## Current results on elastic constant C33, static permittivity and elastic constant C11 for crystals that contain tellurium

The table below lists the elastic constant C33, static permittivity and elastic constant C11 I have calculated so far for 11 crystals that contain tellurium, using PBEsol in the unnamed plane-wave code.

| crystal | C33 (GPa) | static relative permittivity | C11 (GPa) |
|---|---|---|---|
| LiAgB2Te4 (I-4) | 64.2 | 10.74 | 84.3 |
| Mg2AlCuTe4 (I-42m) | 62.7 | 9.59 | 57.8 |
| CaIn2Te4 (I-4) | 11.8 | 15.49 | 52.1 |
| LiAl2AgTe4 (I-4) | 50.4 | 9.45 | 52.0 |
| Al2CdTe4 (P-42m) | 43.8 | 11.01 | 50.5 |
| NaAlTe2 (I-42d) | 17.4 | 9.11 | 48.0 |
| NaMg2AlTe4 (I-42m) | 29.7 | 8.10 | 46.6 |
| In2TeS4 (I4/m) | 84.7 | 16.91 | 46.1 |
| MgGa2Te4 (I-4) | 44.8 | 11.95 | 41.0 |
| CaAl2Te4 (P-42m) | 35.0 | 8.87 | 35.8 |
| Li3BiTe3 (R3c) | 29.1 | 14.39 | 35.7 |

In2TeS4 comes out with the highest static permittivity in the table, 16.91, while the lowest static permittivity, 8.10, belongs to NaMg2AlTe4. I looked for a trend between elastic constant C33 and static permittivity but found none that is clear in these data. The mean static permittivity differs between the two groups, at 9.36 for the 6 crystals that contain aluminium and 13.90 for all others.